Crystals that contain tin: band gaps

For 8 crystals that contain tin, the band gaps were calculated with LDA in GPAW. The results are listed in the table below. Structural relaxation preceded the calculations and was done with r2SCAN+rVV10. The mean atomic mass follows from the formula of each crystal and therefore does not depend on the calculations.

| crystal | band gap (eV) | mean atomic mass (u) |
|---|---|---|
| SnPHO3 (Cc) | 3.3 | 33.11 |
| GeSnO4 (P-3m1) | 1.9 | 42.56 |
| Sn2SeS (Pmc2_1) | 0.6 | 87.11 |
| GeSnSe2 (Pmn2_1) | 0.5 | 87.32 |
| Mo3SnTe8 (P-6m2) | 0.0 | 118.95 |
| CdSnSe2 (P-6m2) | 0.0 | 97.27 |
| GeSnTe4 (P-3m1) | 0.0 | 116.96 |
| MoSnS4 (P3m1) | 0.0 | 57.15 |

Sorted by mean atomic mass, the crystals fall roughly into the reverse order by band gap. A higher mean atomic mass usually comes with a smaller band gap. GeSnSe2 and MoSnS4 run against this tendency. Although the mean atomic mass of GeSnSe2 is higher, 87.32 u as against 57.15 u, its band gap (0.5 eV) is larger than that of MoSnS4 (0.0 eV).